Table of volume per atom and formation energy for crystals of three elements

What follows is a table of volume per atom and formation energy for 17 crystals of three elements, computed with PBE in VASP 6.6.1. The mean atomic mass is fixed by the formula, so it is not something the calculations produced.

| crystal | structure | volume per atom (Å³) | mean atomic mass (u) | formation energy (eV/atom) |
|---|---|---|---|---|
| In8AsN7 | Cm | 17.4 | 68 | 0.145 |
| In5Sb2As3 | Imm2 | 32.2 | 104 | -0.181 |
| Tm3Tl2Ni6 | Im-3m | 17.3 | 115 | -0.279 |
| Na2MgPb | P6_3/mmc | 29.4 | 69 | -0.147 |
| DyMn6Ge6 | P6/mmm | 14.6 | 71 | -0.309 |
| Zn5Se2S3 | R3m | 21.5 | 58 | -0.752 |
| ZrMnMo | Amm2 | 16.5 | 81 | -0.124 |
| Ti2CuAg | P4mm | 15.8 | 67 | -0.078 |
| Dy3Co2Si2 | Pbcm | 18.8 | 95 | -0.644 |
| Pr2Mn3Ge2 | Pmma | 19.9 | 85 | -0.255 |
| Zn8Ag7Au | Pm-3m | 16.1 | 92 | -0.065 |
| Dy9Nb4Ni | P6_3/mmc | 25.7 | 135 | 0.056 |
| Tm4Fe4Ge7 | Fmm2 | 16.8 | 94 | -0.535 |
| K3ErI6 | Fm-3m | 51.5 | 105 | -1.444 |
| Co5NiP3 | Amm2 | 10.7 | 50 | -0.509 |
| Cu2SnBi | P-6m2 | 20.8 | 114 | 0.045 |
| Cr10FeSb6 | P-31m | 17.4 | 77 | 0.382 |

Of the crystals in the table, Cr10FeSb6 has the highest formation energy (0.382 eV/atom) and K3ErI6 the lowest formation energy (-1.444 eV/atom). In this table the formation energy and the volume per atom show no clear relation to each other.